Computed lattice parameter a and elastic constant C11 of crystals with the rock-salt structure that contain nitrogen

Let's start with the table. It holds the lattice parameter a and elastic constant C11 of 10 crystals with the rock-salt structure that contain nitrogen, all computed with PET-MAD-S 1.6 in UPET 0.3.1.

```json
[
  {"crystal": "ZrN", "a (Å)": 4.60, "C11 (GPa)": 477.9},
  {"crystal": "AlN", "a (Å)": 4.04, "C11 (GPa)": 388.4},
  {"crystal": "NbN", "a (Å)": 4.42, "C11 (GPa)": 560.6},
  {"crystal": "YN", "a (Å)": 4.91, "C11 (GPa)": 309.0},
  {"crystal": "HfN", "a (Å)": 4.53, "C11 (GPa)": 536.7},
  {"crystal": "InN", "a (Å)": 4.65, "C11 (GPa)": 286.6},
  {"crystal": "LaN", "a (Å)": 5.23, "C11 (GPa)": 252.9},
  {"crystal": "VN", "a (Å)": 4.11, "C11 (GPa)": 546.7},
  {"crystal": "LuN", "a (Å)": 4.71, "C11 (GPa)": 378.2},
  {"crystal": "ScN", "a (Å)": 4.48, "C11 (GPa)": 425.9}
]
```

In general, a higher elastic constant C11 comes with a smaller lattice parameter a in this table, with some exceptions. HfN and AlN go against the trend. HfN has the higher elastic constant C11 of the two (536.7 GPa versus 388.4 GPa), but its lattice parameter a of 4.53 Å is larger than the 4.04 Å we get for AlN. The elastic constant C11 is highest for NbN (560.6 GPa) and lowest for LaN (252.9 GPa).